For each of 7 crystals of two elements, we calculated the elastic constant C11 and Debye temperature with r2SCAN+D4, using the unnamed plane-wave code, and the results are collected in the table below.

| crystal | structure | C11 (GPa) | elastic Debye temperature (K) |
|---|---|---|---|
| AgBr | zinc blende | 34.82 | 62 |
| Bi5Sb3 | R3m | 84.41 | 152 |
| CuBr | zinc blende | 60.02 | 171 |
| InAs | zinc blende | 84.44 | 249 |
| GaAs | zinc blende | 119.89 | 352 |
| AlAs | zinc blende | 118.37 | 407 |
| BAs | zinc blende | 293.85 | 705 |

The elastic constant C11 follows the Debye temperature fairly well here. In most pairs of crystals, the one with the higher Debye temperature also has the higher elastic constant C11. Not every pair follows this pattern. Compare CuBr and Bi5Sb3: CuBr has the higher Debye temperature, 171 K to 152 K, and still its elastic constant C11, 60.02 GPa, is lower than the 84.41 GPa of Bi5Sb3.

The Debye temperature ranges from 62 K for AgBr up to 705 K for BAs. The series BAs 705 K, AlAs 407 K, GaAs 352 K, InAs 249 K shows a group trend: as the element that changes moves down its group, the Debye temperature drops step by step. Taking the mean Debye temperature of the 4 crystals that contain arsenic gives 428 K, and the same mean for all the others gives 128 K.